Computed change in volume per atom and substitution energy of lithium-doped crystals

The table below lists the change in volume per atom and substitution energy of 10 lithium-doped crystals. All values were calculated with MACE-MPA-0+D3(BJ) in MACE 0.3.16.

| crystal | crystal structure | defect | change in volume (%) | substitution energy (eV) |
|---|---|---|---|---|
| Cu3AgO2 | R-3m | Li-doped, cell of 24 atoms | -2.10 | -2.6 |
| ZnTe | zinc blende | Li-doped, cell of 32 atoms | 0.81 | -0.6 |
| CdHgBr4 | P-4m2 | Li-doped, +2% biaxial strain in the (001) plane, cell of 24 atoms | -0.57 | -0.3 |
| Zn4TeSe3 | P-43m | Li-doped, cell of 32 atoms | 0.22 | -0.8 |
| Na3ClO | Pm-3m | Li-doped, cell of 40 atoms | -2.02 | -0.5 |
| KNa4Cl5 | R-3m | Li-doped, cell of 30 atoms | -1.84 | 0.2 |
| MgZnTe2 | R3m | Li-doped, cell of 28 atoms | 1.84 | -0.7 |
| Zn2CdHgSe2S2 | Pm | Li-doped, cell of 32 atoms | -1.63 | -1.9 |
| SnS2 | CdI2 type | Li-doped, cell of 27 atoms | -6.23 | 1.5 |
| Mg4GeSnO8 | P3m1 | Li-doped, cell of 28 atoms | 1.73 | 3.3 |

The substitution energy does not follow the change in volume per atom in any evident way. Among these crystals, Li-doped Mg4GeSnO8 reaches the highest substitution energy. The crystal with the lowest substitution energy is Li-doped Cu3AgO2.